For 18 crystals that contain iron, the net spin moments per atom were calculated with WC, using SIESTA 5.4.2. The results are given in the following table. Before these calculations, the structures were relaxed with PBE. The mean atomic mass required no calculation of the crystal and was obtained from the formula alone.

```
crystal,structure,net moment per atom (μB),mean atomic mass (u)
Fe3NiAg2Pt6,C2/m,1.07,134
FeCo2Pt3,Pmmm,1.33,126
FeNi2Pt3,Pmmm,0.91,126
Mn2FePd9,P4/mmm,1.12,94
FeCu3Sb2,P4mm,0.47,82
Fe4Ni2Pt,R-3m,1.88,77
ZnFe2Se4,spinel,0.29,70
FeAs,Pnma,0.00,65
FeNi5,P-3m1,0.97,58
Fe2Co3Ni5,P4/mmm,1.44,58
Mn2FeNi9,P4/mmm,1.24,58
Fe3Ni2,C2/m,1.82,57
MnFe4Ni2,R-3m,2.01,57
LiFe3Co3SiGe3,R3m,0.54,54
La2ScFeO6,R-3,0.49,47
LiFe3Co3Si3Ge,R3m,0.53,46
FeNi2SbO6,R3,0.50,39
Fe5CoB6,Amm2,0.55,34
```

Among these crystals, FeAs had the smallest net spin moment per atom (0.00 μB) and MnFe4Ni2 the largest (2.01 μB). No clear relation between the mean atomic mass and the net spin moment per atom was evident in this table. Although the mean atomic mass of FeNi5, 58 u, was close to that of Fe3Ni2, 57 u, their net spin moment per atom differed markedly, at 0.97 μB and 1.82 μB.